Crystals that contain antimony: mean nearest-neighbour distance, density and refractive index

The values of mean nearest-neighbour distance, density and refractive index shown here for 6 crystals that contain antimony were obtained from calculations with PBE+D3(BJ), run in VASP 6.6.1. The mean atomic mass depends only on the formula of a crystal and is therefore not part of the calculated results.

| crystal | structure | mean atomic mass (u) | mean nearest-neighbour distance (Å) | density (g/cm³) | long-wavelength refractive index |
|---|---|---|---|---|---|
| SbPO4 | P2_1/m | 36.1 | 1.629 | 4.43 | 2.0 |
| SbAsO4 | P2_1/m | 43.4 | 1.771 | 4.83 | 2.1 |
| BiSbBr6 | C2 | 101.3 | 2.835 | 4.84 | 2.2 |
| SbBr3 | R-3 | 90.4 | 2.757 | 4.45 | 2.3 |
| AgSbBr4 | P2/m | 91.5 | 2.825 | 5.05 | 2.4 |
| BiSbBr2O2 | Imma | 87.1 | 2.535 | 7.08 | 2.6 |

Among these crystals, BiSbBr6 has the largest mean nearest-neighbour distance, 2.835 Å, and SbPO4 has the smallest, 1.629 Å. Sorted by mean atomic mass, the crystals fall in exactly the same order as when sorted by mean nearest-neighbour distance, without exception.